Calculated density and effective electron mass are given for 7 crystals of space group I-4, using WC as implemented in GPAW.

| crystal | density (g/cm³) | electron mass (mₑ) |
|---|---|---|
| InCu2BSe4 | 5.8 | 0.07 |
| AlCu2BSe4 | 5.3 | 0.13 |
| BeCdSi2As4 | 4.7 | 0.24 |
| BSbO4 | 4.1 | 0.59 |
| GaPO4 | 3.0 | 0.60 |
| BPO4 | 2.7 | 0.58 |
| AlPO4 | 2.1 | 0.57 |

The data show a tendency for density to be lower where effective electron mass is larger. An exception is BSbO4, whose effective electron mass of 0.59 mₑ exceeds that of AlPO4 (0.57 mₑ), yet whose density (4.1 g/cm³) is higher than that of AlPO4 (2.1 g/cm³). Among the 3 crystals that contain phosphorus, the mean density is 2.6 g/cm³. For all others it is 5.0 g/cm³. Among all entries, InCu2BSe4 has the highest density at 5.8 g/cm³, while AlPO4 has the lowest at 2.1 g/cm³.